Calculated band gaps of crystals of four elements

The table lists the band gaps of 7 crystals of four elements, as calculated with PBEsol+U in SIESTA. All calculations were performed on structures previously relaxed with PBE. Unlike the other columns, the mean atomic mass follows directly from the formula.

```
crystal            mean atomic mass (u)  band gap (eV)
ZnFeC2O6 (R-3)                       24            0.0
InAgW2O8 (I-4)                       60            0.7
AlInCu2O4 (P2/m)                     42            1.1
NaCdAsO4 (Pnma)                      39            2.0
SrCaTi2O6 (I4mm)                     32            2.3
SrCaTi2O6 (Pmm2)                     32            2.4
NaLaTi2O6 (I-42m)                    35            2.4
```

Across these crystals, the mean atomic mass gives no clear indication of the band gap.